Crystals of space group Fm-3m: densities of states near the Fermi level

This memo covers 12 crystals of space group Fm-3m. Their densities of states near the Fermi level were calculated with VASP using r2SCAN, and the results are tabulated below. Relaxed structures from PBEsol served as the starting point for these calculations. The mean atomic mass column comes from the formula alone and involves no calculation.

<table>
<tr><th>crystal</th><th>mean atomic mass (u)</th><th>DOS within 0.2 eV of the Fermi level (states/eV per atom)</th></tr>
<tr><td>AgW2O6</td><td>63.5</td><td>0.15</td></tr>
<tr><td>ZrNbF6</td><td>37.3</td><td>1.03</td></tr>
<tr><td>Ca2TiReO6</td><td>41.0</td><td>0.40</td></tr>
<tr><td>CoNi6Pt</td><td>75.8</td><td>0.80</td></tr>
<tr><td>Mn3Si</td><td>48.2</td><td>0.45</td></tr>
<tr><td>Sr2VReO6</td><td>50.8</td><td>0.41</td></tr>
<tr><td>Cs2TiInH6</td><td>43.5</td><td>0.66</td></tr>
<tr><td>La2ScFeSe6</td><td>85.2</td><td>0.55</td></tr>
<tr><td>Ba2CoWO6</td><td>61.3</td><td>0.48</td></tr>
<tr><td>LaYTi2Se6</td><td>79.7</td><td>0.50</td></tr>
<tr><td>Sr2NiMoS6</td><td>52.2</td><td>0.65</td></tr>
<tr><td>Sr2CuSbO6</td><td>45.7</td><td>0.31</td></tr>
</table>

The highest density of states near the Fermi level belongs to ZrNbF6 (1.03 states/eV per atom) and the lowest to AgW2O6 (0.15 states/eV per atom). Comparing mean atomic mass with density of states near the Fermi level across the table shows no obvious pattern. The 5 crystals that contain oxygen have a mean density of states near the Fermi level of 0.35 states/eV per atom, against 0.66 states/eV per atom for the remainder. Calculations of this kind do not show whether all of these crystals can be made, and some exist only on paper.